### Crystals of two elements: density, volume per atom and static permittivity

The following table gives density, volume per atom and static permittivity for 14 crystals of two elements. Each value is a calculated one. The method is r2SCAN+D3(BJ)-ATM, and the program is the unnamed code.

| crystal | structure | density (g/cm³) | volume per atom (Å³) | static relative permittivity |
|---|---|---|---|---|
| SiO2 | P1 | 1.97 | 16.885 | 3 |
| LaCl3 | P6_3/m | 3.84 | 26.520 | 9 |
| CaSe | rock salt | 3.84 | 25.714 | 11 |
| Ge3N4 | Fd-3m | 6.60 | 9.840 | 15 |
| WS2 | P6_3/mmc | 7.54 | 18.206 | 11 |
| CaC2 | C2/m | 2.22 | 15.958 | 9 |
| CaO | rock salt | 3.41 | 13.643 | 14 |
| Rb2Se | antifluorite | 3.25 | 42.549 | 6 |
| BAs | zinc blende | 5.25 | 13.557 | 9 |
| MgTe | wurtzite | 3.79 | 33.320 | 7 |
| AlCl3 | C2/m | 2.48 | 22.360 | 5 |
| CaTe | rock salt | 4.37 | 31.893 | 11 |
| BaC2 | C2/m | 3.86 | 23.157 | 10 |
| MgSe | rock salt | 4.25 | 20.172 | 16 |

The density tends to follow the static permittivity. When the static permittivity is higher, the density is mostly higher. CaO and BAs go against this trend. CaO has the higher static permittivity of the two, 14 against 9. Yet its density is lower: 3.41 g/cm³ against 5.25 g/cm³. MgSe likewise goes against the tendency when set beside WS2. Its static permittivity of 16 exceeds the 11 of WS2. However, the density of MgSe is lower: 4.25 g/cm³, against 7.54 g/cm³ for WS2. In this table, the static permittivity of MgSe is the highest, at 16. That of SiO2 is the lowest, at 3.